**Computed Debye temperature and Poisson's ratio for a set of crystals of space group Pmm2**

The following table lists 9 crystals of space group Pmm2 together with their Debye temperature and Poisson's ratio, values that were obtained from SevenNet-0+D3(BJ) calculations carried out in SevenNet 0.13.0.

```
crystal    elastic Debye temperature (K)  Poisson's ratio
NaYSO                             213.69            0.400
Ga4SbAsP2                         268.11            0.338
KLaHf2O6                          453.75            0.272
KLiTa2O6                          502.20            0.286
YAgSO                             271.93            0.356
NaLiTa2O6                         486.50            0.306
NbAlPb2O6                         405.43            0.288
Al2SbAs                           261.84            0.344
NaLiMn2O4                         466.70            0.329
```

Broadly speaking, the Debye temperature falls as the Poisson's ratio rises in this set, so that crystals with a higher Poisson's ratio mostly show a lower Debye temperature. NaLiTa2O6 runs against this tendency: its Poisson's ratio of 0.306 is higher than that of KLaHf2O6 (0.272), yet its Debye temperature, 486.50 K, is higher than the 453.75 K found for KLaHf2O6. Within this set, NaYSO has the highest Poisson's ratio, at 0.400, whereas KLaHf2O6 has the lowest Poisson's ratio, at 0.272.